### Crystals of two elements: maximum zone-centre phonon frequency without LO shift, minimum optical phonon frequency, isotopically pure lattice thermal conductivity at 300 K and mean nearest-neighbour distance

The table below lists the maximum zone-centre phonon frequency without LO shift, minimum optical phonon frequency, isotopically pure lattice thermal conductivity at 300 K and mean nearest-neighbour distance of 7 crystals of two elements, calculated with r2SCAN+D3(BJ) in VASP.

| crystal | max. phonon at Γ, no LO shift (cm⁻¹) | min. optical phonon at Γ (cm⁻¹) | lattice thermal conductivity at 300 K, single isotopes (W/(m K)) | mean nearest-neighbour distance (Å) |
|---|---|---|---|---|
| BS (P-3m1) | 1049.2 | 210.9 | 169.36 | 1.82 |
| BSe (P-3m1) | 1043.4 | 132.1 | 151.98 | 1.89 |
| BeTe (P-3m1) | 479.5 | 44.3 | 23.02 | 2.45 |
| AlSe (P-6m2) | 465.2 | 19.9 | 28.19 | 2.44 |
| SbP5 (Cm) | 459.2 | 81.2 | 12.67 | 2.28 |
| MgTe (R-3m) | 260.7 | 63.2 | 7.46 | 2.78 |
| InSe (R3m) | 228.9 | 40.5 | 8.96 | 2.64 |

The isotopically pure lattice thermal conductivity at 300 K ranges from 7.46 W/(m K) for MgTe to 169.36 W/(m K) for BS. As a general tendency, rather than a rule, the crystals with a higher maximum zone-centre phonon frequency without LO shift are also those with a higher isotopically pure lattice thermal conductivity at 300 K. The tendency does not hold for BeTe and AlSe. The maximum zone-centre phonon frequency without LO shift is 479.5 cm⁻¹ for BeTe and 465.2 cm⁻¹ for AlSe, but the isotopically pure lattice thermal conductivity at 300 K of BeTe, 23.02 W/(m K), is lower than the 28.19 W/(m K) of AlSe.